## Crystals that contain gold, mean nearest-neighbour distance and Fermi velocity

Calculated with PBEsol in Quantum ESPRESSO, the mean nearest-neighbour distance and Fermi velocity of 11 crystals that contain gold are listed here.

\begin{tabular}{lrr}
\hline
crystal & mean nearest-neighbour distance (Å) & mean Fermi velocity (×10⁵ m/s) \\
\hline
InAuO2 (R-3m) & 2.08 & 1.91 \\
GaAuSO (P3m1) & 2.16 & 2.50 \\
TiAu (CsCl type) & 2.79 & 2.76 \\
AgAuO2 (R-3m) & 2.09 & 3.20 \\
CaLiAlAu (F-43m) & 2.86 & 5.24 \\
CrAuTe2 (P-3m1) & 2.80 & 5.27 \\
InNi2Au (F-43m) & 2.66 & 5.47 \\
ScAlAu2 (Heusler) & 2.82 & 7.02 \\
BeAu2 (I4/mmm) & 2.49 & 11.09 \\
InAu3 (Cu3Au type) & 2.93 & 11.68 \\
InAu (R-3m) & 2.82 & 12.53 \\
\hline
\end{tabular}

Crystals with a higher Fermi velocity mostly have a larger mean nearest-neighbour distance as well. The tendency fails for BeAu2 and CaLiAlAu: Fermi velocity 11.09 ×10⁵ m/s against 5.24 ×10⁵ m/s, mean nearest-neighbour distance 2.49 Å against 2.86 Å. The crystal with the higher Fermi velocity, BeAu2, has the smaller mean nearest-neighbour distance. At the ends of the mean nearest-neighbour distance range stand InAuO2, with 2.08 Å, and InAu3, with 2.93 Å.